### Calculated lattice parameter b, lattice parameter a and band gap of crystals of space group P1 that contain nitrogen

For 17 crystals of space group P1 that contain nitrogen, the lattice parameter b, lattice parameter a and band gap were calculated with r2SCAN in VASP 6.6.1 and are given in the table. No calculation lies behind the mean atomic mass. The formula fixes it.

| crystal | b (Å) | mean atomic mass (u) | a (Å) | band gap (eV) |
|---|---|---|---|---|
| Ta3NbV2N3 | 5.17 | 87 | 4.83 | 0.00 |
| Ta4Nb2CN2 | 5.33 | 106 | 4.93 | 0.00 |
| Zn4Si3GeN8 | 5.29 | 33 | 5.07 | 3.58 |
| Mg3ZnSi2Ge2N8 | 5.37 | 28 | 5.08 | 3.69 |
| MgZnSiGeN4 | 5.36 | 31 | 5.09 | 3.48 |
| MgZn3Si2Ge2N8 | 5.35 | 33 | 5.09 | 3.33 |
| Mg3Si2Ge2SnN8 | 5.47 | 32 | 5.26 | 2.19 |
| Cd4Si3GeN8 | 5.44 | 45 | 5.30 | 1.84 |
| Zn5CdW2N8 | 5.73 | 57 | 5.39 | 2.63 |
| CuAsN2 | 5.61 | 42 | 5.43 | 0.00 |
| Mg5ZnAl4N8 | 6.26 | 23 | 5.49 | 3.05 |
| Al3Ga2InN6 | 5.55 | 35 | 5.55 | 2.84 |
| ZnCd5W2N8 | 5.99 | 69 | 5.69 | 1.63 |
| Hf3Si6Ge3N16 | 8.06 | 41 | 6.04 | 3.45 |
| ScAl6Ga4InN12 | 6.06 | 32 | 6.06 | 3.19 |
| AlGa6InN8 | 6.15 | 42 | 6.15 | 2.11 |
| Ta6NbSbN8O8 | 7.74 | 64 | 6.81 | 2.49 |

For the 3 crystals that contain niobium, the mean band gap is 0.83 eV, against 2.64 eV for the others. On the whole, as band gap rises, mean atomic mass falls, with some departures.

Zn4Si3GeN8 goes against this: its band gap is larger than that of Mg5ZnAl4N8 (3.58 eV against 3.05 eV), yet its mean atomic mass is higher (33 u against 23 u). Likewise, Hf3Si6Ge3N16 and Mg3Si2Ge2SnN8 do not follow the trend. Of the two, Hf3Si6Ge3N16 has the larger band gap (3.45 eV against 2.19 eV), while its mean atomic mass, 41 u, is higher than the 32 u of Mg3Si2Ge2SnN8.

Some of these crystals exist only on paper. Calculations of this kind cannot tell which ones can be made.